# Table of crystals of space group P3m1 with mean nearest-neighbour distance, bulk modulus, elastic constant C11 and formation energy

The following table holds calculated mean nearest-neighbour distance, bulk modulus, elastic constant C11 and formation energy for 11 crystals of space group P3m1. MACE was used with MACE-MPA-0 for all of them.

| crystal | mean nearest-neighbour distance (Å) | bulk modulus (GPa) | C11 (GPa) | formation energy (eV/atom) |
|---|---|---|---|---|
| Ga2BiAs | 2.5744 | 42.4 | 63 | -0.0993 |
| InAuSb2 | 2.7565 | 45.0 | 69 | -0.0001 |
| TaNbSi | 2.5604 | 149.5 | 171 | -0.0182 |
| Zn2CuO3 | 1.9857 | 123.1 | 182 | -1.2051 |
| Al3CoRh | 2.4786 | 140.8 | 221 | -0.6475 |
| Al3NiPt | 2.4825 | 147.4 | 227 | -0.7869 |
| V3Al2MoN2 | 2.1853 | 211.2 | 313 | -0.6180 |
| Si2GeC3 | 1.9131 | 194.2 | 416 | -0.0408 |
| ZrHf2WN4 | 2.2376 | 247.1 | 430 | -1.3533 |
| Zr2Nb4C3N3 | 2.2428 | 297.4 | 513 | -0.9268 |
| CoRh7Ru6 | 2.6456 | 304.3 | 569 | 0.0367 |

As a rule, a higher elastic constant C11 goes with a higher bulk modulus in this table. An exception is Al3CoRh. Its elastic constant C11 of 221 GPa is higher than the 171 GPa of TaNbSi. Its bulk modulus of 140.8 GPa is lower than the 149.5 GPa of TaNbSi. Group the crystals by whether they contain nitrogen. There are 3 that do, with a mean elastic constant C11 of 419 GPa. The others have a mean elastic constant C11 of 240 GPa. The elastic constant C11 ranges from 63 GPa for Ga2BiAs to 569 GPa for CoRh7Ru6.